**Table of formation energy, density, mean nearest-neighbour distance and effective electron mass for crystals of four elements**

Listed here are the formation energy, density, mean nearest-neighbour distance and effective electron mass of 15 crystals of four elements, each value calculated with r2SCAN+rVV10 in VASP 6.6.1. These results say nothing about whether each crystal can be made. Some of the crystals have so far been described only on paper.

| crystal | formation energy (eV/atom) | density (g/cm³) | mean nearest-neighbour distance (Å) | electron mass (mₑ) |
|---|---|---|---|---|
| TaPb2BiO6 (Pmm2) | -1.8979 | 9.0 | 2.0839 | 0.5 |
| NaTa2AgO6 (Amm2) | -2.6096 | 8.0 | 2.1314 | 0.4 |
| KNaTa2O6 (Amm2) | -2.9757 | 6.9 | 2.1363 | 0.4 |
| ZrHfGe2O8 (I-4m2) | -2.8855 | 6.4 | 1.8171 | 0.5 |
| YScInN3 (Imm2) | -1.4297 | 6.2 | 2.2981 | 0.4 |
| Ba2ZrTiO6 (P4/mmm) | -3.6178 | 6.1 | 2.1816 | 0.7 |
| ScGe2SbTe5 (P3m1) | -0.4368 | 6.0 | 2.9228 | 0.3 |
| ScAlInN3 (P3m1) | -1.1767 | 5.9 | 2.1739 | 0.6 |
| Na2TaNbO6 (R3) | -2.8343 | 5.8 | 2.0087 | 0.8 |
| Li2SbPO6 (R-3) | -2.0193 | 5.0 | 1.7735 | 0.6 |
| ZrSn2Se3S3 (Cm) | -0.8645 | 4.9 | 2.6042 | 0.8 |
| Ge4Sn4SeS7 (P1) | -0.4271 | 4.8 | 2.4848 | 0.4 |
| Zn3CdSeS3 (R3m) | -0.8990 | 4.7 | 2.3766 | 0.2 |
| YPbPI2 (P-6m2) | -0.7540 | 4.5 | 3.0223 | 1.1 |
| Mg3CdSeS3 (R3m) | -1.4131 | 3.1 | 2.4729 | 0.2 |

In most pairs of crystals, the one with the higher formation energy also has the larger mean nearest-neighbour distance. One deviation concerns Li2SbPO6 and Ba2ZrTiO6: with -2.0193 eV/atom against -3.6178 eV/atom, Li2SbPO6 has the higher formation energy, yet its mean nearest-neighbour distance, 1.7735 Å, is smaller than the 2.1816 Å of Ba2ZrTiO6. A mean formation energy of -2.6914 eV/atom is found for the 7 crystals that contain oxygen, against -0.9251 eV/atom for the remaining ones. Of the crystals listed, Ge4Sn4SeS7 has the highest formation energy (-0.4271 eV/atom) and Ba2ZrTiO6 the lowest formation energy (-3.6178 eV/atom).